I ran PW91 calculations in VASP 6.6.1 for 8 crystals of three elements and collected their density, maximum atomic spin moment and degree of spin polarisation near the Fermi level in the table below. I did not calculate the mean atomic mass. It is fixed by the formula of each crystal.

```
crystal  structure  density (g/cm³)  max. spin moment of an atom (μB)  degree of spin polarisation (%)  mean atomic mass (u)
MnWF6          R-3             4.46                               4.5                           100.00                    44
MnAl2Co     P4/mmm             5.75                               1.6                            62.92                    42
Mn3AlC       Pm-3m             6.17                               1.3                            39.70                    41
TiAlCo2     P4/mmm             6.47                               0.4                            23.48                    48
Mn3GaC       Pm-3m             7.42                               1.4                            40.09                    49
Mn3InC       Pm-3m             8.10                               1.5                            34.42                    58
TaAlCo2     P4/mmm            10.22                               0.7                             3.31                    81
FeNiPt        P3m1            12.98                               2.8                            59.36                   103
```

MnWF6 has the largest maximum atomic spin moment in the table, 4.5 μB, and TiAlCo2 has the smallest maximum atomic spin moment, 0.4 μB. On the whole, the degree of spin polarisation near the Fermi level is higher where the maximum atomic spin moment is larger. I note Mn3InC against Mn3AlC as an exception: the maximum atomic spin moment is 1.5 μB vs. 1.3 μB, so the maximum atomic spin moment of Mn3InC is larger, while its degree of spin polarisation near the Fermi level, 34.42 %, is lower than the 39.70 % I get for Mn3AlC. The maximum atomic spin moment grows steadily down the group: Mn3AlC 1.3 μB, Mn3GaC 1.4 μB, Mn3InC 1.5 μB.